# Density and volume per atom across a set of crystals that contain tin

Calculations with r2SCAN in VASP provide the density and volume per atom of the 14 crystals that contain tin gathered in the table below. Of the quantities in the table, only the mean atomic mass is not a calculated result, being given by the formula of each crystal.

| crystal | structure | density (g/cm³) | mean atomic mass (u) | volume per atom (Å³) |
|---|---|---|---|---|
| In2CuAu4Sn | Pmm2 | 12.45 | 149.97 | 20.006 |
| Cd2Sn2BiSb3 | C2 | 6.02 | 129.56 | 35.725 |
| In5Ag4Sn3 | Cm | 8.26 | 113.48 | 22.805 |
| CdSnSe2 | R3m | 5.47 | 97.27 | 29.514 |
| Cs2SnPbBrCl5 | I4mm | 3.88 | 84.89 | 36.312 |
| SnAs2Se4 | I-4m2 | 5.68 | 83.49 | 24.406 |
| CeCuSnH | P-3m1 | 7.58 | 80.85 | 17.707 |
| GeSn2C | P-4m2 | 6.10 | 80.52 | 21.925 |
| Ge11Sn | Cm | 5.33 | 76.47 | 23.820 |
| TiSn3TeSe3S4 | Cm | 4.86 | 74.73 | 25.549 |
| LiNi3Cu3Sn | Amm2 | 8.32 | 61.55 | 12.281 |
| Hf2SiSnO8 | Cmmm | 7.86 | 52.65 | 11.117 |
| HfGe2SnO8 | I-4 | 7.64 | 47.54 | 10.326 |
| Sr2TiSnO6 | Fm-3m | 5.72 | 43.78 | 12.713 |

The largest volume per atom in the table belongs to Cs2SnPbBrCl5 and the smallest to HfGe2SnO8, the two values being 36.312 Å³ and 10.326 Å³. Comparing the volume per atom with the density, one finds that a larger volume per atom goes with a lower density in most of the table. The tendency does not hold everywhere. Compared with HfGe2SnO8, In2CuAu4Sn has the larger volume per atom (20.006 Å³ against 10.326 Å³) but a density that is higher, 12.45 g/cm³ against 7.64 g/cm³. Although In2CuAu4Sn has the larger volume per atom, it is the denser of the two, because its atoms are heavier on average: the mean atomic mass is 149.97 u for In2CuAu4Sn against 47.54 u for HfGe2SnO8. Since density is the mean atomic mass divided by the volume per atom, this difference in mass accounts for the result entirely. Among the 3 crystals that contain oxygen, the volume per atom is 11.385 Å³ on average, while the remaining crystals give a mean of 24.550 Å³.